**Computed Fermi velocity and density of states near the Fermi level for crystals of space group P3m1**

The table lists the calculated Fermi velocity and density of states near the Fermi level of 8 crystals of space group P3m1, obtained at the PBE+D3(BJ) level with GPAW. The average atomic mass came from the formula alone, not from the calculations.

```
crystal   mean Fermi velocity (×10⁵ m/s)  mean atomic mass (u)  DOS within 0.2 eV of the Fermi level (states/eV per atom)
InAuAsCl                             4.0                105.54                                                      0.442
AuBiSe2                              3.9                140.97                                                      0.245
Zn2SbBr                              3.6                 83.11                                                      0.158
GaAuSeS                              3.2                 94.43                                                      0.202
InCuSeS                              2.7                 72.35                                                      0.179
YAgNF                                2.5                 57.45                                                      0.305
NbBrN                                2.1                 62.27                                                      1.093
InAuO2                               1.1                 85.95                                                      0.515
```

The Fermi velocity ranged from 1.1 ×10⁵ m/s for InAuO2 to 4.0 ×10⁵ m/s for InAuAsCl. Broadly, the crystals with the higher Fermi velocities were also those with the higher mean atomic masses. The tendency did not hold for InCuSeS and InAuO2. Although InCuSeS had the higher Fermi velocity, 2.7 ×10⁵ m/s against 1.1 ×10⁵ m/s, its mean atomic mass was lower (72.35 u against 85.95 u).